# The band gaps of crystals that contain potassium

None of the numbers in this table were measured. They are the band gaps of 9 crystals that contain potassium, computed with r2SCAN in GPAW 26.7.0. Before these calculations, each structure was relaxed with another method, PBEsol. The mean atomic mass was not computed in the calculations but derived from the formula.

| crystal | mean atomic mass (u) | band gap (eV) |
|---|---|---|
| K2AlF5 (P4/mmm) | 25 | 7.432 |
| KCdF3 (cubic perovskite) | 42 | 3.750 |
| K4SnO4 (P-43m) | 38 | 3.247 |
| K2TaSbO6 (Fm-3m) | 48 | 3.243 |
| K2TaAsO6 (Fm-3m) | 43 | 2.431 |
| K3As (P6_3/mmc) | 48 | 0.536 |
| KAuTe (P6_3/mmc) | 121 | 0.000 |
| KLaHfNbO6 (F-43m) | 55 | 0.000 |
| K2TaCl6 (Fm-3m) | 52 | 0.000 |

On the whole, the mean atomic mass and the band gap move in opposite directions: where the mean atomic mass is higher, the band gap is usually smaller. One exception is KCdF3. Its mean atomic mass of 42 u is higher than the 38 u of K4SnO4, but its band gap, at 3.750 eV, is larger than that of K4SnO4, at 3.247 eV.